Calculated elastic constant C11 and elastic constant C13 of crystals of space group P-3m1

The table below gives the elastic constant C11 and elastic constant C13 of 13 crystals of space group P-3m1, as calculated with MACE-MPA-0 in MACE. The mean atomic mass in the table was not calculated but follows from the formula of each crystal.

```
crystal     mean atomic mass (u)  C11 (GPa)  C13 (GPa)
CrPtSe2                   101.25       91.3         65
Rb3I2Br                    98.35       16.4          8
CsAg3O2                    81.42       26.6          4
Al8InPb3                   79.36       51.7         40
Rb4AuRhC4                  68.98       39.3          8
TiAg2HgO4                  66.02      117.2         84
Ba2TiNbS6                  60.78       85.7         29
ReW2O9                     58.16      345.5        164
Ba3ZrNb2O9                 55.53      242.4        110
Nb8Al2C3N3                 54.70      337.8        179
LuSc2N3                    51.15      407.9         85
Ba3ZrTi2O9                 49.53      285.9         91
SrTiAl2O6                  28.54      168.7        132
```

The elastic constant C13 and the elastic constant C11 broadly rise together: the crystals with a higher elastic constant C13 mostly have a higher elastic constant C11. Against this tendency, SrTiAl2O6 has a higher elastic constant C13 than LuSc2N3 (132 GPa against 85 GPa) and still a lower elastic constant C11 (168.7 GPa against 407.9 GPa). The highest elastic constant C13 in the table is found for Nb8Al2C3N3 (179 GPa), and the lowest for CsAg3O2 (4 GPa).